**Work function and density of states near the Fermi level in a set of films with (11-20) faces**

The table below lists the work function and density of states near the Fermi level of 8 films with (11-20) faces, all calculated with PW91 in VASP. For the structures themselves we relied on a previous relaxation with PBEsol.

```
crystal	crystal structure	film	work function (eV)	DOS within 0.2 eV of the Fermi level (states/eV per atom)
Ta2NbB6(11-20)	–	9 Å, Nb at the surface	4.665	0.30
AuSn(11-20)	NiAs type	8.7 Å	4.417	0.43
TaNbC2(11-20)	P-6m2	6.1 Å	3.817	0.46
GaCu2Bi(11-20)	P-6m2	8.1 Å	4.479	0.53
ZrNbN2(11-20)	P-6m2	9.1 Å	3.811	0.55
TaPbSe2(11-20)	P-6m2	5.1 Å	4.458	0.56
TaGe2Sb(11-20)	R3m	5.5 Å	4.384	0.60
NbMnAs2(11-20)	P-3m1	6.8 Å	4.545	0.91
```

Knowing the work function of a crystal in this table tells us little about its density of states near the Fermi level. No crystal in the table exceeds NbMnAs2(11-20) in density of states near the Fermi level, which reaches 0.91 states/eV per atom there, and none falls below Ta2NbB6(11-20), at 0.30 states/eV per atom.